**Overview of band gaps in crystals that contain potassium**

The band gaps shown here for 10 crystals that contain potassium come from PBE calculations run in FLEUR MaX-R8.1. Structures used here come from an earlier relaxation with PBEsol. No calculation is involved in the mean atomic mass, which is taken from the formula.

```
crystal     structure  mean atomic mass (u)  band gap (eV)
KNaCl2         P4/mmm                    33          4.830
K2CuPCl6        Fm-3m                    39          0.171
K2NbSbO6       P4/mmm                    39          0.675
KIO3              R3m                    43          1.767
K2TaNbO6       P4/mmm                    45          1.638
KMgHBr2          Pmmm                    45          4.141
K3Sb         P6_3/mmc                    60          0.465
KLuS2            R-3m                    70          2.232
K5BaSrSb3       I-4m2                    79          0.590
CsKAgBiBr6      F-43m                    97          1.175
```

Mean atomic mass shows no clear dependence on band gap here. The 3 crystals that contain antimony have a mean band gap of 0.577 eV, the others one of 2.279 eV. With 4.830 eV, KNaCl2 has the largest band gap listed, while K2CuPCl6 has the smallest at 0.171 eV.